# Crystals that contain hafnium: volume per atom, formation energy and minimum direct gap

Listed below are the volume per atom, formation energy and minimum direct gap of 8 crystals that contain hafnium. All values were obtained from PBEsol calculations in Quantum ESPRESSO.

<table>
<tr><th>crystal</th><th>structure</th><th>volume per atom (Å³)</th><th>formation energy (eV/atom)</th><th>minimum direct gap (eV)</th></tr>
<tr><td>Li4Hf2SiGeO10</td><td>P-4m2</td><td>11.0</td><td>−2.69</td><td>4.75</td></tr>
<tr><td>Sr2HfPbO6</td><td>I4/m</td><td>14.0</td><td>−2.60</td><td>2.38</td></tr>
<tr><td>HfTi2Pb3O9</td><td>P4/mmm</td><td>12.7</td><td>−2.43</td><td>1.63</td></tr>
<tr><td>Hf2GePbO6</td><td>P4/mmm</td><td>13.7</td><td>−2.41</td><td>1.87</td></tr>
<tr><td>SrHf2PbSe6</td><td>Amm2</td><td>26.4</td><td>−1.21</td><td>0.50</td></tr>
<tr><td>ZrHfO4</td><td>P2_12_12</td><td>12.1</td><td>−3.54</td><td>4.42</td></tr>
<tr><td>SrHfO3</td><td>Pnma</td><td>13.5</td><td>−3.47</td><td>4.34</td></tr>
<tr><td>Zr2HfTiSe8</td><td>Amm2</td><td>25.6</td><td>−1.15</td><td>0.54</td></tr>
</table>

Of the crystals in the table, Zr2HfTiSe8 has the highest formation energy (−1.15 eV/atom) and ZrHfO4 the lowest formation energy (−3.54 eV/atom). The minimum direct gap tends to decrease as the formation energy increases: crystals whose formation energy is higher mostly have a smaller minimum direct gap. Li4Hf2SiGeO10 and ZrHfO4 do not follow this trend. Li4Hf2SiGeO10 has the higher formation energy (−2.69 eV/atom against −3.54 eV/atom), but its minimum direct gap is larger (4.75 eV against 4.42 eV).